# Calculated values of density of states near the Fermi level, maximum shift of a host atom and outward shift of the neighbours for point defects in crystals that contain tungsten

The following table reports calculated density of states near the Fermi level, maximum shift of a host atom and outward shift of the neighbours for 9 point defects in crystals that contain tungsten, obtained with PBE+D3(BJ) in VASP.

| crystal | crystal structure | defect | DOS within 0.4 eV of the Fermi level (states/eV per atom) | max. shift of a host atom (Å) | mean outward shift of neighbours (Å) |
|---|---|---|---|---|---|
| TaWS4 | P-6m2 | S vacancy (next to 3 Ta), cell of 23 atoms | 0.252 | 0.301 | 0.142 |
| ZrWMo2S8 | Pmm2 | Mo vacancy (site 1 of 2), cell of 23 atoms | 0.211 | 0.665 | 0.103 |
| WMo3Te5Se3 | Pm | Se vacancy (next to 2 Mo and 1 W), cell of 23 atoms | 0.373 | 0.120 | 0.091 |
| NbWS4 | P-6m2 | W vacancy, cell of 23 atoms | 0.663 | 0.084 | 0.038 |
| TaW3S8 | Pmm2 | W vacancy (site 3 of 3), cell of 23 atoms | 0.539 | 0.081 | 0.021 |
| NbWSe2S2 | P3m1 | W vacancy, cell of 23 atoms | 0.661 | 0.139 | 0.013 |
| NbWMo2S8 | P3m1 | W-on-Mo antisite (site 1 of 2), cell of 36 atoms | 0.188 | 0.007 | 0.000 |
| W3MoTe8 | Pm | Te vacancy (site 4 of 8), cell of 23 atoms | 0.400 | 0.256 | -0.061 |
| Nb2W2Se5S3 | P3m1 | Nb vacancy (next to 6 Se), cell of 35 atoms | 0.346 | 0.115 | -0.093 |

The maximum shift of a host atom does not follow the density of states near the Fermi level in any clear way across the table. The 4 crystals that contain molybdenum have a mean density of states near the Fermi level of 0.293 states/eV per atom, compared with 0.492 states/eV per atom for the remaining crystals. The highest density of states near the Fermi level in the table belongs to the W vacancy in NbWS4 (0.663 states/eV per atom) and the lowest density of states near the Fermi level to the W-on-Mo antisite in NbWMo2S8 (0.188 states/eV per atom).